The table below lists the distance to the site's neighbours and substitution energy of 16 point defects in crystals that contain tantalum, all calculated with PET-OMat-S in UPET 0.3.1.

```
crystal    crystal structure                             defect  mean distance to neighbours (Å)  substitution energy (eV)
Ta2NbC2                 R-3m          V-doped, cell of 35 atoms                           2.0763                      0.44
Sr2TiTaO6               I4/m         Zr-doped, cell of 40 atoms                           2.0898                     -1.64
TaVC2               I4_1/amd          W-doped, cell of 32 atoms                           2.1702                      1.35
TaN                 P6_3/mmc         Mn-doped, cell of 32 atoms                           2.2348                      2.19
Hf2TaWC3                 R3m         Sc-doped, cell of 28 atoms                           2.2885                      0.16
Zr2Ta5C7                C2/m         Hf-doped, cell of 28 atoms                           2.2994                     -0.92
TaNb2C3                P-3m1         Pb-doped, cell of 24 atoms                           2.3672                      7.57
TaNbCo4                F-43m         Al-doped, cell of 24 atoms                           2.4004                     -0.76
Li2TaNbS6             Pmc2_1          W-doped, cell of 40 atoms                           2.4272                      1.68
TaSiC2                  P3m1         As-doped, cell of 36 atoms                           2.4550                      1.01
Ta5Si3              P6_3/mcm         Mo-doped, cell of 32 atoms                           2.6102                      0.12
TaAlCo2              Heusler         Pb-doped, cell of 32 atoms                           2.6810                      3.04
TaGe2                 P6_222         Si-doped, cell of 27 atoms                           2.7792                     -0.24
TaPd3                 I4/mmm         Ag-doped, cell of 36 atoms                           2.8245                      1.21
ZrHfTaS6                   –  Br-doped, sheet, cell of 27 atoms                           2.8397                     -0.13
TiTaNbAl9               Fmm2         Cd-doped, cell of 36 atoms                           2.8777                      1.22
```

Of the crystals in the table, Pb-doped TaNb2C3 has the highest substitution energy, at 7.57 eV, and Zr-doped Sr2TiTaO6 has the lowest, at -1.64 eV. There is no clear link between the substitution energy and the distance to the site's neighbours among these crystals.

All defects here are neutral. Their energies refer to atoms exchanged with the pure elements.